Below are the formation energy and effective hole mass of 12 crystals that contain aluminium, each obtained from a PBE calculation in VASP.

```
crystal	structure	formation energy (eV/atom)	hole mass (mₑ)
Al6InSb7	R3m	-0.15	0.2
Al4Ga2Sb3As2P	Pm	-0.28	0.3
Al5Ga4In3As12	P1	-0.36	0.1
Al6SbAs4P	Cm	-0.44	0.2
AlP	wurtzite	-0.63	0.4
Al5AgSe8	F-43m	-0.74	0.7
LiCr4AlS8	F-43m	-0.87	2.3
YAl3PN3	Cm	-1.15	0.4
AlN	zinc blende	-1.39	0.7
LuAlBi2O6	R3	-2.14	1.5
Al2O3	Pbcn	-2.93	1.0
Y2ScAlO6	Fm-3m	-3.16	0.8
```

LiCr4AlS8 has the largest effective hole mass in the table (2.3 mₑ), and Al5Ga4In3As12 has the smallest effective hole mass (0.1 mₑ). Where the effective hole mass is larger, the formation energy is usually lower. Compare LiCr4AlS8 and Y2ScAlO6: effective hole mass 2.3 mₑ against 0.8 mₑ, formation energy −0.87 eV/atom against −3.16 eV/atom. Despite the larger effective hole mass, LiCr4AlS8 has the higher formation energy. The same holds for Al5AgSe8 against YAl3PN3: effective hole mass 0.7 mₑ against 0.4 mₑ, hence larger for Al5AgSe8, while the formation energy of Al5AgSe8 (−0.74 eV/atom) is higher than the −1.15 eV/atom of YAl3PN3. The mean effective hole mass is 0.2 mₑ among the 3 crystals that contain arsenic and 0.9 mₑ among the others.